Young's modulus, elastic constant C13, elastic constant C33 and effective electron mass in crystals that contain bismuth

I calculated the Young's modulus, elastic constant C13, elastic constant C33 and effective electron mass of 6 crystals that contain bismuth with r2SCAN in VASP, and the table below lists the results.

```
crystal   structure  Young's modulus (GPa)  C13 (GPa)  C33 (GPa)  electron mass (mₑ)
GaBiSeO6       P312                    188       99.6     210.71                0.77
GaWBiO6        P312                    172      101.7     176.08                0.74
GaBiSO6        P312                    200      100.3     232.83                0.70
GaBiTeO6       P312                    179       99.1     187.82                0.49
Li6BiAs      P4/mmm                     67       26.1      51.59                0.34
CsMgBi       P4/nmm                     27        9.9      23.13                0.12
```

- The effective electron mass ranges from 0.12 mₑ for CsMgBi to 0.77 mₑ for GaBiSeO6.
- I see the elastic constant C13 and the effective electron mass rising together in most cases: a crystal with a higher elastic constant C13 usually has a larger effective electron mass.
- An exception I find is GaWBiO6, whose elastic constant C13 (101.7 GPa) is higher than that of GaBiSeO6 (99.6 GPa) while its effective electron mass (0.74 mₑ) is smaller than that of GaBiSeO6 (0.77 mₑ).

I cannot tell from these calculations whether every one of these crystals can be made. Some are known only on paper.